Calculated values of outward shift of the neighbours and defect formation energy are given below for 9 point defects in crystals that contain aluminium. All were obtained with r2SCAN using the unnamed code.

| crystal | crystal structure | defect | mean outward shift of neighbours (Å) | defect formation energy (eV) |
|---|---|---|---|---|
| Al3NiRu | I4mm | Ru-on-Ni antisite, cell of 25 atoms | 0.00 | −0.414 |
| AlCuAg | Imm2 | Al-on-Cu antisite, cell of 27 atoms | 0.02 | 0.475 |
| Nb6AlGa | Pm-3 | Al-on-Nb antisite, cell of 32 atoms | 0.02 | −0.555 |
| Al2Ga3InSb6 | Cm | Sb-on-Ga antisite (site 2 of 2), cell of 36 atoms | 0.27 | 1.899 |
| AlAgTe2 | R-3m | Ag-on-Al antisite, cell of 52 atoms | 0.12 | 1.034 |
| ThAl8Pd4 | I4/mmm | Al vacancy (10-fold site), cell of 25 atoms | −0.04 | 1.722 |
| MnAl2O4 | spinel | Mn vacancy, cell of 55 atoms | 0.07 | 5.257 |
| Al6InSb7 | R3m | Al vacancy (site 6 of 6), cell of 41 atoms | −0.19 | 3.035 |
| LiAlO2 | R-3m | Li vacancy, cell of 63 atoms | 0.05 | 5.384 |

The defect formation energy and the outward shift of the neighbours do not appear to be related in any clear way here. The largest outward shift of the neighbours in the table is found for the Sb-on-Ga antisite in Al2Ga3InSb6 (0.27 Å), the smallest for the Al vacancy in Al6InSb7 (−0.19 Å). For the defect energies, neutral defects and exchange of atoms with the pure elements are assumed.